This table covers band gap and electron affinity for 7 films with (11-20) faces. The numbers come from calculations. They were run in GPAW with PBEsol+D3(BJ). These calculations used fixed structures. They had been relaxed earlier with r2SCAN.

```
crystal         crystal structure    film  band gap (eV)  electron affinity (eV)
Ga2AsN(11-20)                P3m1   5.4 Å           0.56                   4.553
Ga2AsP(11-20)                 R3m  11.8 Å           1.00                   4.074
InBP2(11-20)                  R3m   3.6 Å           1.16                   4.059
ZnCdSe2(11-20)               P3m1   6.2 Å           1.89                   3.981
InAs(11-20)              wurtzite   4.3 Å           1.77                   3.578
Zn3SeS2(11-20)               P3m1   3.9 Å           2.71                   3.313
MgBeSe2(11-20)               P3m1   9.7 Å           2.86                   2.965
```

Ga2AsN(11-20) has the largest electron affinity in the table, at 4.553 eV. MgBeSe2(11-20) has the smallest, at 2.965 eV. The band gap tends to go against the electron affinity. Crystals whose electron affinity is larger mostly have a band gap that is smaller. Not every pair fits. ZnCdSe2(11-20) has the larger electron affinity, 3.981 eV compared with 3.578 eV for InAs(11-20). Its band gap, 1.89 eV, is larger than the 1.77 eV of InAs(11-20). Consider the crystals that contain selenium. There are 3 of them. On average their electron affinity is 3.420 eV, against 4.066 eV for the others.